I ran PBEsol calculations in the unnamed code for 10 crystals of space group P3m1 that contain oxygen and collected their minimum direct gap, effective hole mass, formation energy and mean nearest-neighbour distance in the table below.

| crystal | minimum direct gap (eV) | hole mass (mₑ) | formation energy (eV/atom) | mean nearest-neighbour distance (Å) |
|---|---|---|---|---|
| TiSi3O8 | 4.42 | 1.495 | -2.8650 | 1.628 |
| MgZnSnO3 | 1.06 | 2.921 | -1.6670 | 2.037 |
| Zn2GeO3 | 0.79 | 2.364 | -1.1755 | 1.990 |
| LaSc3O6 | 3.55 | 1.398 | -3.4101 | 2.159 |
| Mg2ZnCdO4 | 0.95 | 1.063 | -1.9224 | 1.992 |
| MgZn7O8 | 0.87 | 0.568 | -1.6168 | 1.969 |
| SiGe2SnO8 | 2.71 | 2.800 | -1.7636 | 1.691 |
| MgZn2O3 | 1.22 | 0.778 | -1.8656 | 1.970 |
| ZrSiSn2O8 | 2.94 | 3.411 | -2.0873 | 1.793 |
| LaY3O6 | 4.25 | 1.072 | -3.5484 | 2.297 |

In this set, knowing the mean nearest-neighbour distance of a crystal tells me little about its formation energy. I get the largest mean nearest-neighbour distance for LaY3O6, at 2.297 Å, and the smallest mean nearest-neighbour distance for TiSi3O8, at 1.628 Å.